# Density and mean nearest-neighbour distance of crystals that contain aluminium

The table below gives the density and mean nearest-neighbour distance of 20 crystals that contain aluminium, calculated with GFN1-xTB in tblite. Unlike the other columns, the mean atomic mass is taken from the formula rather than from the calculations.

```
crystal        structure  density (g/cm³)  mean nearest-neighbour distance (Å)  mean atomic mass (u)
Al12SbAsP10         Amm2              2.7                               2.3927                  34.6
Al3Ga2InAs6         P3m1              4.7                               2.4343                  65.4
AlB5AsN5              Cm              2.7                               1.5400                  18.8
Al4GaAs5             R3m              4.1                               2.4225                  55.2
Al2B6AsP7           P3m1              3.0                               2.0508                  25.7
Al5InAs3P3            Cm              3.5                               2.3963                  47.3
GaAlAs2             P2/m              4.2                               2.4845                  61.6
Al5Ga3SbP7            Cm              3.2                               2.4005                  42.7
AlGa2P3             C222              3.2                               2.4088                  43.2
GaAl3As4              Cm              4.2                               2.4259                  56.3
ScAlGa6In4N12         Cm              5.6                               2.0101                  46.6
AlGaInAsP2            Cm              4.2                               2.4203                  58.1
Al4GaAs2P3            P1              3.2                               2.3908                  42.0
AlGa2As3           P-4m2              4.7                               2.4587                  65.2
AlGa6As7             R3m              4.9                               2.4801                  69.3
Al4As3P             P3m1              3.5                               2.3982                  45.5
Al4GaP5               Cm              2.6                               2.4039                  33.3
Al4SbP3             Amm2              3.0                               2.3936                  40.3
Al6GaBP8              P1              2.5                               2.3015                  30.6
Al8SbP7              R3m              2.6                               2.3994                  34.7
```

Taken as a whole, the table suggests that a higher mean atomic mass usually accompanies a larger mean nearest-neighbour distance. An exception is Al4GaP5 compared with ScAlGa6In4N12: although the mean nearest-neighbour distance of Al4GaP5 is larger (2.4039 Å against 2.0101 Å), its mean atomic mass is lower (33.3 u against 46.6 u).